Films that contain selenium: band gap, electron affinity and ionisation energy

For 14 films that contain selenium I calculated the band gap, electron affinity and ionisation energy with LDA, running the calculations in GPAW. The table lists the results. The geometries were relaxed with PBE in a separate step before I ran these calculations.

```
crystal           crystal structure                     film  band gap (eV)  electron affinity (eV)  ionisation energy (eV)
MgZnSe2(10-10)               P6_3mc                   10.8 Å          1.323                    4.77                     6.1
Zn2Hg3Te4Se(010)                 Cm                    9.0 Å          0.834                    4.48                     5.3
SiSe2(110)                    I-42d                    6.3 Å          1.773                    4.53                     6.3
Bi2SeO2(101)                 I4/mmm                    3.7 Å          1.626                    3.84                     5.5
SnPbSeS(11-20)                  R3m                    8.5 Å          0.972                    3.83                     4.8
Cd2SeS(11-20)                     –   8 Å, Se at the surface          1.645                    4.56                     6.2
ZnSe(110)               zinc blende                   14.2 Å          1.385                    4.52                     5.9
Cu6Ag2SeO3(0001)                  –  12 Å, Se at the surface          0.897                    4.37                     5.3
SnPb2SeS2(11-20)               P3m1                    4.3 Å          1.330                    3.58                     4.9
BeSe(11-20)                       –  11 Å, Se at the surface          4.159                    2.05                     6.2
Pb2SeS(110)                    P4mm                   18.4 Å          0.869                    3.95                     4.8
Pb2TeSe(11-20)                 R-3m                    4.5 Å          1.308                    3.63                     4.9
ZnBe3TeSe2S(010)                 Cm                   11.4 Å          1.659                    4.38                     6.0
MgCdSeS(11-20)                 P3m1                    8.4 Å          1.958                    4.32                     6.3
```

The 4 crystals that contain lead have a mean ionisation energy of 4.8 eV, the others one of 5.9 eV. Most crystals with a higher ionisation energy also come out with a larger band gap. MgZnSe2(10-10) has a higher ionisation energy than Bi2SeO2(101) (6.1 eV against 5.5 eV), yet its band gap is smaller (1.323 eV against 1.626 eV).